The table below lists the elastic constant C12, lattice thermal conductivity at 300 K, mean nearest-neighbour distance and electronic permittivity of 9 crystals of space group R-3m, all calculated with PBEsol in the unnamed plane-wave code.

```
crystal     C12 (GPa)  lattice thermal conductivity at 300 K (W/(m K))  mean nearest-neighbour distance (Å)  electronic relative permittivity
Zr3Ge3N8       151.79                                              5.7                                 2.04                             9.409
SiGe5N8        127.19                                             48.4                                 1.91                             6.624
Mg3ZnGe2O8     114.83                                             16.9                                 1.87                             3.746
Zn2GaIn3O8     114.34                                             13.4                                 2.04                             4.699
Mg3ZnSi2O8     121.55                                             13.4                                 1.78                             3.346
Ge5SnN8        122.89                                             31.5                                 1.94                             7.254
Mg2GaIn3O8     106.83                                             16.1                                 2.05                             4.010
Sc2AlIn2N5     132.07                                              8.2                                 2.22                             8.898
Si3Ge3N8       136.52                                             47.4                                 1.84                             6.103
```

- In most cases, a higher elastic constant C12 goes together with a higher electronic permittivity.
- One deviation concerns Mg3ZnSi2O8 and Zn2GaIn3O8, where the elastic constant C12 is higher for Mg3ZnSi2O8 (121.55 GPa, compared with 114.34 GPa for Zn2GaIn3O8) but the electronic permittivity of Mg3ZnSi2O8 (3.346) is lower than that of Zn2GaIn3O8 (4.699).
- Si3Ge3N8 and Ge5SnN8 provide a further exception: with 136.52 GPa, the elastic constant C12 of Si3Ge3N8 is higher than the 122.89 GPa of Ge5SnN8, while the electronic permittivity of Si3Ge3N8, at 6.103, is lower than that of Ge5SnN8 (7.254).
- The 4 crystals that contain oxygen have a mean electronic permittivity of 3.950, compared with 7.658 for the rest.
- Close agreement in elastic constant C12 between Mg3ZnSi2O8 (121.55 GPa) and Ge5SnN8 (122.89 GPa) is not matched by their electronic permittivity, which is 3.346 and 7.254.